# Computed work function and maximum atomic spin moment for a set of films with (111) faces

For 10 films with (111) faces, the work function and maximum atomic spin moment were calculated with LDA, using VASP 6.6.1, and are listed below. All calculations start from structures relaxed earlier with PBEsol.

| crystal | crystal structure | film | work function (eV) | max. spin moment of an atom (μB) |
|---|---|---|---|---|
| Fe3Pt(111) | Cu3Au type | 8.5 Å | 5.277 | 2.7 |
| Fe(111) | bcc | 8.9 Å | 4.389 | 2.6 |
| CoPt3(111) | – | 11 Å, Co at the surface | 5.784 | 1.9 |
| Zn2Co3Pt15(111) | – | 11 Å, Zn at the surface | 5.651 | 1.8 |
| Ti4V2Ni3(111) | – | 10 Å, V at the surface | 4.027 | 1.7 |
| Co(111) | fcc | 8.0 Å | 5.361 | 1.6 |
| TiCo3(111) | – | 8 Å, Co at the surface | 5.088 | 1.1 |
| Ti2Co3Pt3(111) | – | 8 Å, Pt at the surface | 5.642 | 0.8 |
| CeB6(111) | Pm-3m | 4.7 Å | 4.316 | 0.5 |
| MnBe3(111) | Cu3Au type | 7.4 Å | 5.373 | 0.0 |

The maximum atomic spin moment ranges from 0.0 μB for MnBe3(111) to 2.7 μB for Fe3Pt(111). In this set, the work function does not follow the maximum atomic spin moment in any clear way.